What follows are the calculated volume per atom, minimum direct gap and density of 9 crystals of three elements. The method was PBE+D3, and the program was CP2K. The calculations did not produce the mean atomic mass. It follows from the formula of each crystal.

| crystal | structure | volume per atom (Å³) | minimum direct gap (eV) | density (g/cm³) | mean atomic mass (u) |
|---|---|---|---|---|---|
| Hg3TeS2 | C2 | 26.79 | 0.528 | 8.197 | 132.25 |
| Sn2Se3S | Pm | 25.90 | 0.753 | 5.411 | 84.40 |
| Cd3SeS2 | C2 | 23.35 | 0.509 | 5.692 | 80.05 |
| LiBrO3 | R3m | 16.11 | 3.207 | 2.779 | 26.97 |
| BaGeO3 | R32 | 14.92 | 0.939 | 5.742 | 51.59 |
| CaMgF4 | Cmmm | 13.87 | 6.559 | 2.801 | 23.40 |
| GaInO3 | P6_3/mmc | 11.96 | 1.531 | 6.456 | 46.51 |
| MgZnF4 | Cmmm | 11.80 | 4.747 | 3.884 | 27.61 |
| LaAlO3 | Imma | 11.00 | 3.738 | 6.455 | 42.78 |

The density spans a range from 2.779 g/cm³ for LiBrO3 to 8.197 g/cm³ for Hg3TeS2. The density and the mean atomic mass mostly move together. A higher density usually comes with a higher mean atomic mass.

Compare GaInO3 with Sn2Se3S. The density is 6.456 g/cm³ for GaInO3 and 5.411 g/cm³ for Sn2Se3S. The mean atomic mass is 46.51 u for GaInO3 and 84.40 u for Sn2Se3S. So GaInO3 has the higher density but the lower mean atomic mass. Heavier atoms alone do not make a crystal dense. In Sn2Se3S, each atom claims 25.90 Å³, against 11.96 Å³ in GaInO3. That extra space leaves Sn2Se3S with the lower density. Density is mean atomic mass over volume per atom, and here the volume wins. The mean density comes to 6.433 g/cm³ for the 3 crystals that contain sulfur. It comes to 4.686 g/cm³ for all the others.